# Tin vacancies, computed maximum shift of a host atom and maximum atomic spin moment

This entry records calculated maximum shift of a host atom and maximum atomic spin moment for 8 tin vacancies. All values were obtained with PBEsol as implemented in VASP.

| crystal | crystal structure | defect | max. shift of a host atom (Å) | max. spin moment of an atom (μB) |
|---|---|---|---|---|
| CdSnF6 | R-3 | Sn vacancy, +1.2% biaxial strain in the (0001) plane, cell of 31 atoms | 2.04 | 0.86 |
| Si2SnN4 | Cc | Sn vacancy, cell of 27 atoms | 0.36 | 0.55 |
| GeSn3O8 | Immm | Sn vacancy (site 1 of 2), cell of 23 atoms | 0.09 | 0.52 |
| GeSnO4 | P-42_1m | Sn vacancy, cell of 23 atoms | 0.09 | 0.50 |
| SrSnO3 | Imma | Sn vacancy, cell of 29 atoms | 0.29 | 0.44 |
| K2SnO3 | Pnma | Sn vacancy, cell of 23 atoms | 1.75 | 0.38 |
| Zn2GeSnO6 | R3 | Sn vacancy, cell of 39 atoms | 0.48 | 0.33 |
| Li2SnN2 | P-3m1 | Sn vacancy, cell of 29 atoms | 0.36 | 0.01 |

The maximum shift of a host atom and the maximum atomic spin moment do not appear to be related in any clear way here. Of the crystals in the table, the Sn vacancy in CdSnF6 has the largest maximum atomic spin moment (0.86 μB) and the Sn vacancy in Li2SnN2 the smallest (0.01 μB).